## Calculated ionisation energy, surface energy and minimum direct gap across films that contain nitrogen

Covered here: 8 films that contain nitrogen, each with its ionisation energy, surface energy and minimum direct gap as calculated by r2SCAN in VASP 6.6.1.

```
crystal          crystal structure    film  ionisation energy (eV)  surface energy (J/m²)  minimum direct gap (eV)
B4PN3(010)                      Cm   6.8 Å                   5.874                  1.064                      2.2
NaNO2(100)                    Imm2   5.3 Å                   5.571                  0.273                      2.8
ScAlN2(11-20)                 P3m1   5.0 Å                   4.358                  1.732                      2.1
KH2N(100)                 P4_2/ncm   9.9 Å                   3.836                  0.138                      2.5
Li5NCl2(11-20)                R-3m   7.2 Å                   3.587                  0.525                      2.1
Sc3AlN4(11-20)                R-3m   4.7 Å                   3.472                  3.175                      0.3
Y2GaInN4(11-20)               R-3m   5.0 Å                   3.461                  2.046                      0.3
YN(001)                  rock salt  17.2 Å                   3.341                  1.139                      0.6
```

Among all entries, Sc3AlN4(11-20) shows the highest surface energy (3.175 J/m²) and KH2N(100) the lowest (0.138 J/m²). Across the table, minimum direct gap mostly falls as surface energy increases, so a higher surface energy tends to mean a smaller minimum direct gap. B4PN3(010) and Li5NCl2(11-20) run against this tendency: B4PN3(010) has the higher surface energy of the two (1.064 J/m² against 0.525 J/m²), yet its minimum direct gap is larger (2.2 eV against 2.1 eV).